# Calculated Debye temperature, Young's modulus and bulk modulus of crystals with the zinc-blende structure

The following values of Debye temperature, Young's modulus and bulk modulus were obtained from PBEsol+D3(BJ) calculations in SIESTA for 11 crystals with the zinc-blende structure.

| crystal | elastic Debye temperature (K) | Young's modulus (GPa) | bulk modulus (GPa) |
|---|---|---|---|
| SiC | 1150.86 | 442.3 | 225.1 |
| InP | 289.41 | 81.5 | 69.0 |
| AlSb | 283.62 | 75.5 | 58.0 |
| GaSb | 260.37 | 81.4 | 56.0 |
| ZnSe | 243.97 | 61.7 | 70.9 |
| MgSe | 239.89 | 40.5 | 51.1 |
| InAs | 237.08 | 69.1 | 61.3 |
| InSb | 197.64 | 55.7 | 46.5 |
| CdSe | 164.13 | 35.2 | 58.8 |
| HgS | 149.04 | 36.2 | 66.1 |
| HgTe | 134.65 | 37.2 | 54.0 |

Of all crystals listed, SiC has the highest Debye temperature (1150.86 K), while HgTe has the lowest (134.65 K). As a general tendency, the Young's modulus is higher where the Debye temperature is higher. An exception is found in CdSe and HgTe: although the Debye temperature of CdSe is higher (164.13 K against 134.65 K), its Young's modulus is lower than that of HgTe (35.2 GPa against 37.2 GPa). The series InP 289.41 K, InAs 237.08 K, InSb 197.64 K exchanges one element for the next heavier member of its group. At each step, the Debye temperature becomes smaller.